### Table: band gaps of crystals of two elements

I've put the band gaps of 14 crystals of two elements into the table below. The figures come from HSE06+D4 calculations run in the unnamed code. For the geometries, I used structures that had been relaxed with PBE beforehand. The mean atomic mass isn't a calculated result, of course: it follows directly from the formula.

```
crystal  structure  band gap (eV)  mean atomic mass (u)
BN        wurtzite           6.58                 12.41
RbI      rock salt           4.75                106.18
RbF      rock salt           7.44                 52.23
InSb     NiAs type           0.00                118.29
Li2S      P6_3/mmc           4.63                 15.31
Au2S          Cmcm           1.53                142.00
InSb         I-4m2           0.00                118.29
RbBr     rock salt           5.33                 82.69
AlN       wurtzite           5.38                 20.49
RbCl     rock salt           6.12                 60.46
SiO2        rutile           7.10                 20.03
InSb          Immm           0.00                118.29
ZnO      rock salt           2.47                 40.69
InN       wurtzite           0.56                 64.41
```

In RbF 7.44 eV, RbCl 6.12 eV, RbBr 5.33 eV, RbI 4.75 eV, where only one element moves down its group, the band gap goes down steadily. There is a general tendency for the mean atomic mass to be lower where the band gap is larger.

RbF has a larger band gap than Li2S (7.44 eV against 4.63 eV), but its mean atomic mass, 52.23 u, is higher than that of Li2S, 15.31 u. The 4 crystals that contain indium have a mean band gap of 0.14 eV, compared with 5.13 eV for the rest. Although RbBr and AlN share nearly the same band gap, 5.33 eV against 5.38 eV, the mean atomic mass of RbBr is 82.69 u and that of AlN is 20.49 u, a clear difference.